For 9 point defects in crystals that contain niobium, the change in volume per atom and density of states near the Fermi level were calculated with PBE+D3(BJ) using VASP and are given below.

```
crystal     crystal structure                                                             defect  change in volume (%)  DOS within 0.4 eV of the Fermi level (states/eV per atom)
NbWMo2S8                 P3m1                                         Bi-doped, cell of 36 atoms                  3.65                                                       0.28
NbMo3S8                  Pmm2                                          P-doped, cell of 24 atoms                 -0.48                                                       0.29
NbSnSe2S2                P2/m                                          N-doped, cell of 24 atoms                 -0.93                                                       0.30
Nb2W2Se7S                  Pm                                                           7.14% Sb                  0.46                                                       0.36
NbMoSeS3                 P3m1                                          P-doped, cell of 24 atoms                 -0.01                                                       0.39
Ta3NbSe8                P-6m2                                                            12.5% I                  3.87                                                       0.43
TaNbS4                  P-3m1                                                           12.5% Br                  2.27                                                       0.49
NbS2                CdI2 type  P-doped, +1% biaxial strain in the (0001) plane, cell of 27 atoms                 -0.72                                                       0.51
TiNbTe2Se2                 Pm                                          P-doped, cell of 24 atoms                 -0.91                                                       0.53
```

The density of states near the Fermi level does not follow the change in volume per atom in any clear way here. Ta3NbSe8 with 12.5% I shows the largest change in volume per atom in the table, 3.87 %, while N-doped NbSnSe2S2 shows the smallest, -0.93 %.